A table of formation energy, Young's modulus and Debye temperature for crystals of three elements

The table below lists the formation energy, Young's modulus and Debye temperature of 13 crystals of three elements, and every value in it was calculated with PBE in VASP.

```
crystal,formation energy (eV/atom),Young's modulus (GPa),elastic Debye temperature (K)
MoSiAs (P4/nmm),-0.26,215.6,459.0
Ba3CdO4 (Pm-3m),-2.01,91.7,296.4
Ba2Ta2O7 (Fd-3m),-2.92,221.5,458.6
Mg3ScAg4 (Im-3m),-0.21,63.0,248.2
W2MoO9 (Cmmm),-2.05,269.9,593.9
CdAs2O6 (P-31m),-1.24,152.7,471.6
LuYO3 (P-3m1),-3.58,116.5,330.8
HfTiN2 (P4/nmm),-1.73,404.4,610.1
Si3Ge2Sn (Imm2),0.09,113.3,388.5
Al3Rh2Ir (P-3m1),-1.04,255.8,443.1
WSiGe (Cmcm),-0.10,376.6,516.1
Zn2SeO (Cmmm),-0.96,70.1,286.1
Pb2SeS (P4/mmm),-0.55,70.4,207.1
```

If we sort the table by Young's modulus, HfTiN2 comes out on top with 404.4 GPa, and Mg3ScAg4 sits at the bottom with 63.0 GPa. There is a clear trend between the Debye temperature and the Young's modulus. On the whole, the crystals with a higher Debye temperature also show a higher Young's modulus. The comparison of CdAs2O6 with Al3Rh2Ir goes against the trend. Although CdAs2O6 has the higher Debye temperature of the two, 471.6 K rather than 443.1 K, its Young's modulus is lower: 152.7 GPa against 255.8 GPa.